# Table of lattice parameter c, density, volume per atom and density of states near the Fermi level for crystals of the NiAs type

The table holds 8 crystals of the NiAs type with their lattice parameter c, density, volume per atom and density of states near the Fermi level, all calculated with vdW-DF-cx using SIESTA 5.4.2.

\begin{tabular}{lrrrr}
\hline
crystal & c (Å) & density (g/cm³) & volume per atom (Å³) & DOS within 0.2 eV of the Fermi level (states/eV per atom) \\
\hline
AlRu & 7.8425 & 7.633 & 13.9 & 0.568 \\
MoN & 5.6717 & 9.185 & 9.9 & 0.470 \\
ZrTe & 7.9117 & 7.611 & 23.9 & 0.387 \\
GaS & 6.5173 & 4.581 & 18.4 & 0.286 \\
NbS & 6.6483 & 6.761 & 15.3 & 0.680 \\
ZrN & 5.6714 & 7.037 & 12.4 & 0.369 \\
AlCu & 8.2241 & 5.560 & 13.5 & 0.245 \\
NbN & 5.5507 & 8.386 & 10.6 & 0.202 \\
\hline
\end{tabular}

Sorting by the volume per atom does not bring the density of states near the Fermi level into any recognisable order. Of all rows, NbS shows the highest density of states near the Fermi level, at 0.680 states/eV per atom. The lowest density of states near the Fermi level belongs to NbN, at 0.202 states/eV per atom.